### Data set on point defects in crystals that contain oxygen: change in volume per atom, distance to the site's neighbours and maximum gap near the Fermi level

This section reports the change in volume per atom, distance to the site's neighbours and maximum gap near the Fermi level of 15 point defects in crystals that contain oxygen. The values were calculated with VASP 6.6.1, using r2SCAN.

| crystal | crystal structure | defect | change in volume (%) | mean distance to neighbours (Å) | max. gap near the Fermi level (eV) |
|---|---|---|---|---|---|
| LaY2AlO6 | R3 | 16.7% N | 1.69 | 2.258 | 2.5 |
| Ta3NbN4O4 | Cm | 12.5% C | 0.96 | 1.997 | 1.2 |
| LaTaO4 | P2_1/c | W-doped, cell of 24 atoms | −0.27 | 1.982 | 2.8 |
| La2YAlO6 | R-3 | 16.7% N | 1.97 | 2.029 | 2.5 |
| Na2MoO4 | spinel | F-doped, cell of 28 atoms | 0.39 | 2.039 | 3.1 |
| PbAs2O6 | P-31m | Ge-doped, cell of 27 atoms | −2.34 | 1.899 | 2.7 |
| Mg2ZnO3 | P-6m2 | Cu-doped, cell of 48 atoms | 0.02 | 2.059 | 1.1 |
| LiNbO2 | P6_3/mmc | Se-doped, cell of 32 atoms | 6.32 | 2.389 | 1.7 |
| Al2O3 | R-3c | 16.7% Br | 32.66 | 2.688 | 3.0 |
| ZrSiGeSnO8 | Pm | 6.25% N | 1.03 | 2.000 | 1.8 |
| YAlO3 | Pnma | 4.17% P | 4.43 | 2.212 | 3.3 |
| MgO | rock salt | Lu-doped, cell of 54 atoms | 3.85 | 2.182 | 5.3 |
| Y2TaNbO8 | P2 | 6.25% N | 0.79 | 1.923 | 2.2 |
| GeSnO4 | P-42_1m | In-doped, cell of 24 atoms | 1.36 | 2.119 | 1.9 |
| AlAgO2 | P6_3/mmc | 6.25% S | 4.19 | 2.253 | 1.9 |

The changes in volume per atom range from −2.34 % for Ge-doped PbAs2O6 to 32.66 % for Al2O3 with 16.7% Br. When the crystals are compared in pairs, the one with the larger change in volume per atom usually also has the larger distance to the site's neighbours. Compare Ta3NbN4O4 with 12.5% C and Cu-doped Mg2ZnO3: the change in volume per atom is larger for Ta3NbN4O4 with 12.5% C (0.96 % against 0.02 %), whereas the distance to the site's neighbours of Ta3NbN4O4 with 12.5% C is smaller (1.997 Å against 2.059 Å). This does not follow the tendency. Averaged over the 5 crystals that contain aluminium, the change in volume per atom is 8.99 %. For the remaining crystals the mean is 1.21 %.